This table gives the distance to the site's neighbours and change in volume per atom of 14 point defects in crystals that contain zirconium. Every value was computed with PET-OMat-S using UPET.

| crystal | crystal structure | defect | mean distance to neighbours (Å) | change in volume (%) |
|---|---|---|---|---|
| Zr3Ti4N7 | Immm | 25% Sn | 2.340 | 6.49 |
| ZrBeSi | P6_3/mmc | In-doped, cell of 24 atoms | 2.288 | 2.63 |
| Zr3HfN4 | Pmmm | 8.33% Bi | 2.407 | 2.41 |
| ZrCo2Si2 | I4/mmm | Na-doped, cell of 25 atoms | 2.996 | 1.07 |
| ZrRuP | P-62m | 11.1% As | 2.704 | 0.92 |
| ZrTiPb2O6 | Amm2 | 8.33% N | 2.137 | 0.88 |
| ZrTi3O8 | Cmmm | Pd-doped, cell of 24 atoms | 2.025 | 0.48 |
| Zr3HfO8 | Pmm2 | 6.25% F | 2.230 | 0.32 |
| Zr3VN4 | Pm-3m | Mo-doped, cell of 32 atoms | 2.301 | 0.18 |
| ZrGeTe | P4/nmm | 6.25% Hf | 2.958 | -0.10 |
| ZrCu5 | F-43m | Hf-doped, cell of 24 atoms | 2.867 | -0.33 |
| ZrSi2N4 | Pm | 12.5% O | 1.634 | -0.80 |
| ZrNi5 | F-43m | V-doped, cell of 24 atoms | 2.733 | -2.00 |
| K2ZrWO6 | P4/mmm | Ge-doped, cell of 40 atoms | 2.015 | -2.64 |

Sorted by distance to the site's neighbours, the crystals fall in no recognizable order of change in volume per atom. Values of distance to the site's neighbours range from 1.634 Å for ZrSi2N4 with 12.5% O up to 2.996 Å for Na-doped ZrCo2Si2.